### Calculated minimum direct gap, formation energy, volume per atom and density of crystals of space group P2_13

What follows is a table of 9 crystals of space group P2_13 together with their minimum direct gap, formation energy, volume per atom and density, each value calculated with r2SCAN in VASP.

| crystal | minimum direct gap (eV) | formation energy (eV/atom) | volume per atom (Å³) | density (g/cm³) |
|---|---|---|---|---|
| GaHO2 | 3.5 | −1.63 | 7.5 | 5.68 |
| RuSi | 0.4 | −0.65 | 13.0 | 8.22 |
| RuGe | 0.3 | −0.27 | 14.3 | 10.07 |
| WGeO4 | 3.9 | −1.89 | 16.0 | 5.54 |
| WSnO4 | 3.9 | −1.99 | 16.5 | 6.14 |
| WPbO4 | 4.9 | −2.05 | 16.8 | 7.52 |
| RhSbS | 1.4 | −0.69 | 18.6 | 7.64 |
| IrSbSe | 1.7 | −0.56 | 20.1 | 10.79 |
| PtSnSe | 0.9 | −0.63 | 21.0 | 10.33 |

The largest minimum direct gap in this set belongs to WPbO4 (4.9 eV), and the smallest minimum direct gap belongs to RuGe (0.3 eV). Comparing the columns shows that a smaller minimum direct gap mostly accompanies a higher formation energy, even if the pattern has exceptions.

A counterexample appears with IrSbSe and RuSi: with −0.56 eV/atom against −0.65 eV/atom, IrSbSe has the higher formation energy, and still its minimum direct gap is larger, at 1.7 eV compared with 0.4 eV. For the 4 entries that contain oxygen, the minimum direct gap averages 4.0 eV, compared with 0.9 eV for all other entries.